# Calculated Debye temperature and density for crystals of space group C2/m that contain selenium

Below, the Debye temperature and density of 10 crystals of space group C2/m that contain selenium are shown. These values were obtained from SevenNet-l3i5 calculations in SevenNet.

```
crystal     elastic Debye temperature (K)  density (g/cm³)
HfSi3Se8                              251             5.45
Bi8Te3SeO8                            200             9.21
Sr2PtSeO6                             269             5.89
Pb4SeS3                               196             7.49
Hg4SeS3                               153             9.04
CrCo2Se4                              315             6.60
Pb7Se2S5                              194             7.51
Pb2SeS                                188             7.64
TiSn3Se4S4                            211             4.63
Cd4PbSe5                              213             7.02
```

- On the whole, the Debye temperature is lower in crystals whose density is higher. The trend is not without exceptions.
- CrCo2Se4 is an exception. Its density is higher than that of TiSn3Se4S4 (6.60 g/cm³ against 4.63 g/cm³). Yet its Debye temperature, 315 K, is higher than that of TiSn3Se4S4, 211 K.
- At the top of the range in Debye temperature stands CrCo2Se4, with 315 K. At the bottom stands Hg4SeS3, with 153 K.

The calculations leave open whether all of these crystals can be made. Some are known only on paper.